The density, volume per atom and formation energy listed here for 13 crystals that contain tin are calculated values (r2SCAN, VASP). The mean atomic mass is not a calculated result but follows from the formula.

| crystal | structure | density (g/cm³) | mean atomic mass (u) | volume per atom (Å³) | formation energy (eV/atom) |
|---|---|---|---|---|---|
| GeSn2Pb3 | P3m1 | 7.10 | 155.3 | 36.3 | 0.1477 |
| CuAu3Sn2Sb2 | P2 | 10.54 | 141.9 | 22.4 | -0.0475 |
| Sn4Te3Se | C2/m | 6.28 | 117.1 | 31.0 | -0.2922 |
| CoAgSn8 | C222 | 7.77 | 111.6 | 23.8 | 0.0988 |
| InAg9Sn2 | P-6m2 | 9.48 | 110.3 | 19.3 | 0.0936 |
| SnPb2S3 | I4/mmm | 6.70 | 104.9 | 26.0 | -0.5782 |
| Zn3Ag3Sn2 | Pmm2 | 8.39 | 94.6 | 18.7 | 0.1139 |
| ZnSnAsP | I2_12_12_1 | 5.04 | 72.5 | 23.9 | -0.2625 |
| Ti3Sn | P6_3/mmc | 6.10 | 65.6 | 17.9 | -0.3279 |
| ZrHfSn2S8 | C2/m | 4.46 | 63.6 | 23.7 | -1.0944 |
| TiWMoSnS8 | P-1 | 4.70 | 58.6 | 20.7 | -0.7755 |
| ZrTiSn2O6 | Fm-3m | 5.99 | 47.3 | 13.1 | -2.4604 |
| Mg2GeSnO4 | Cm | 4.89 | 38.0 | 12.9 | -1.8625 |

In this table, a larger volume per atom usually comes with a higher mean atomic mass. The tendency fails for SnPb2S3 compared with CuAu3Sn2Sb2. Its volume per atom is larger (26.0 Å³ against 22.4 Å³), but its mean atomic mass is lower (104.9 u against 141.9 u).

Likewise, ZnSnAsP has a larger volume per atom than InAg9Sn2 (23.9 Å³ vs. 19.3 Å³), while its mean atomic mass is lower (72.5 u vs. 110.3 u). For CoAgSn8, the volume per atom is 23.8 Å³ and the mean atomic mass is 111.6 u. For ZrHfSn2S8, they are 23.7 Å³ and 63.6 u. The volumes per atom nearly agree, while the mean atomic masses do not. The 3 crystals that contain titanium have a mean volume per atom of 17.2 Å³, the others one of 23.8 Å³.